For this exercise I calculated the band gap and maximum atomic spin moment of 6 films with (110) faces with r2SCAN+rVV10, running the unnamed code, and collected the results in the table below. I took crystal structures that had already been relaxed with r2SCAN.

| crystal | crystal structure | film | band gap (eV) | max. spin moment of an atom (μB) |
|---|---|---|---|---|
| TaCrO4(110) | I4_1md | 4.6 Å | 1.8 | 2.3 |
| Ba2FeBiO6(110) | Fm-3m | 5.8 Å | 1.2 | 2.2 |
| NbVO4(110) | I4_1md | 9.4 Å | 0.4 | 1.5 |
| Al5CoRu4(110) | P4/mmm | 4.2 Å | 0.0 | 1.8 |
| FeAsSe(110) | P2_1/c | 11.8 Å | 0.0 | 2.8 |
| TiAlAg2(110) | P4/mmm | 8.4 Å | 0.0 | 1.5 |

The maximum atomic spin moment and band gap columns show no clear relation to each other. A mean band gap of 1.1 eV holds for the 3 crystals that contain oxygen, and one of 0.0 eV for all others.